# Lattice parameter c and basal-plane lattice thermal conductivity at 300 K for a set of crystals of space group I-42d that contain arsenic

For 6 crystals of space group I-42d that contain arsenic, the lattice parameter c and basal-plane lattice thermal conductivity at 300 K below were calculated with PET-OMAD-S in UPET.

| crystal | c (Å) | basal-plane lattice thermal conductivity at 300 K (W/(m K)) |
|---|---|---|
| In2BiAs | 12.68 | 3.3 |
| CdGeAs2 | 11.32 | 6.3 |
| In2SbAs | 12.56 | 9.7 |
| ZnGeAs2 | 11.19 | 16.4 |
| In2AsP | 11.95 | 31.6 |
| BeGeAs2 | 10.84 | 36.1 |

- The lattice parameter c ranges from 10.84 Å for BeGeAs2 to 12.68 Å for In2BiAs.
- Where the lattice parameter c is larger, the basal-plane lattice thermal conductivity at 300 K tends to be lower.
- In2SbAs breaks this tendency: its lattice parameter c is larger than that of CdGeAs2 (12.56 Å against 11.32 Å), yet its basal-plane lattice thermal conductivity at 300 K is higher (9.7 W/(m K) against 6.3 W/(m K)).
- Split the table: 3 crystals contain indium, with a mean lattice parameter c of 12.40 Å. The others average 11.12 Å.